### Calculated formation energy and volume per atom of crystals of space group I4/mmm

The table lists the formation energy and volume per atom of 9 crystals of space group I4/mmm, calculated with PBE in VASP.

```
crystal      formation energy (eV/atom)  volume per atom (Å³)
Au2BC2                             1.12                  14.6
Er4V4In7                          −0.08                  23.0
NbV2Mo2C5                         −0.26                  10.1
CaGe2                             −0.30                  22.4
HoAl4Ga4Fe4                       −0.36                  14.6
Nd4Ga18Ni                         −0.42                  19.8
TaPd3                             −0.48                  15.5
Zr3Ni4Si6                         −0.73                  14.7
Ba2La2CuO6                        −2.53                  17.4
```

The highest formation energy in the table belongs to Au2BC2 (1.12 eV/atom), the lowest to Ba2La2CuO6 (−2.53 eV/atom). Knowing the formation energy of a crystal in this table says little about its volume per atom.